Mean nearest-neighbour distance, degree of spin polarisation near the Fermi level, formation energy and density of crystals that contain iron

The workflow computed mean nearest-neighbour distance, degree of spin polarisation near the Fermi level, formation energy and density for 17 crystals that contain iron. It used HSE06 as the method and the unnamed code as the program. The results are collected in the following table.

```
crystal,mean nearest-neighbour distance (Å),degree of spin polarisation (%),formation energy (eV/atom),density (g/cm³)
Fe2PdPt5 (I4/mmm),2.7442,25.2,-0.4549,16.881
Fe2NiPt5 (I4/mmm),2.7124,36.4,-0.4895,16.593
Fe2IrSn (F-43m),2.6775,42.8,-0.1545,11.873
Fe2PtSn (F-43m),2.7046,27.8,-0.2631,11.598
Fe3Pt (Cu3Au type),2.6726,78.1,-0.2834,11.152
Fe2PtSi (F-43m),2.5575,30.3,-0.4134,10.795
Fe2RuSn (F-43m),2.6615,31.7,-0.0558,9.481
Fe2NiSn (F-43m),2.6103,14.6,-0.0869,8.765
GaFeCo2 (Heusler),2.4963,65.2,-0.3222,8.440
FeCo (CsCl type),2.4846,76.6,-0.4497,8.071
Fe3As (Pm-3n),2.4287,71.7,-0.1489,7.666
Fe7Cu (Fm-3m),2.6217,55.0,0.0605,7.403
BaYFe2O5 (P4/mmm),2.1265,100.0,-2.4728,6.027
Sc2Zn4FeGe2 (I4/mmm),2.6332,22.9,-0.3607,5.862
SrYFe2O5 (P4/mmm),2.1045,100.0,-2.4618,5.483
CaYFe2O5 (P4/mmm),2.0906,100.0,-2.4014,4.871
FeCu3Se2S2 (Cmm2),2.2956,98.5,-0.2959,4.677
```

Of the crystals in the table, 3 contain yttrium. Their mean degree of spin polarisation near the Fermi level is 100.0 %. For the rest the mean is 48.3 %. The data show an inverse tendency. A higher degree of spin polarisation near the Fermi level generally comes with a smaller mean nearest-neighbour distance. Fe2NiPt5 and Fe2NiSn are an example of an exception. Although the degree of spin polarisation near the Fermi level of Fe2NiPt5 is higher, at 36.4 % against 14.6 %, its mean nearest-neighbour distance is larger, at 2.7124 Å against 2.6103 Å.

These calculations do not show whether all of the crystals can be made. Some of them exist only on paper.